### The band gap, mean nearest-neighbour distance and density of crystals of space group R3m

Listed below are the band gap, mean nearest-neighbour distance and density of 13 crystals of space group R3m, as calculated in Quantum ESPRESSO 7.5 with LDA.

| crystal | band gap (eV) | mean nearest-neighbour distance (Å) | density (g/cm³) |
|---|---|---|---|
| BaTiO3 | 2.1 | 2.0601 | 6.30 |
| TaWN | 0.0 | 2.1392 | 17.10 |
| HfNbC | 0.0 | 2.1828 | 10.81 |
| HfNbCN | 0.0 | 2.2163 | 11.16 |
| BaSrCuBrO2 | 2.4 | 2.2353 | 4.89 |
| Ga5CdP4 | 0.0 | 2.3450 | 4.69 |
| AlBSb2 | 0.0 | 2.3622 | 5.13 |
| Ga4SbAs2P | 0.0 | 2.4174 | 5.30 |
| Ge9Sn | 0.0 | 2.4483 | 5.50 |
| ZnHgSe2 | 0.0 | 2.4674 | 7.15 |
| MoSe2 | 0.7 | 2.5031 | 7.27 |
| GaIn3As3P | 0.0 | 2.5205 | 5.47 |
| Ag4HgRh2Si | 0.0 | 2.5561 | 11.77 |

The mean nearest-neighbour distance ranges from 2.0601 Å for BaTiO3 to 2.5561 Å for Ag4HgRh2Si. There is no evident relation in this table between the band gap of a crystal and its mean nearest-neighbour distance.

As LDA typically yields slightly smaller volumes than are measured, the calculated densities are usually slightly higher than measured ones.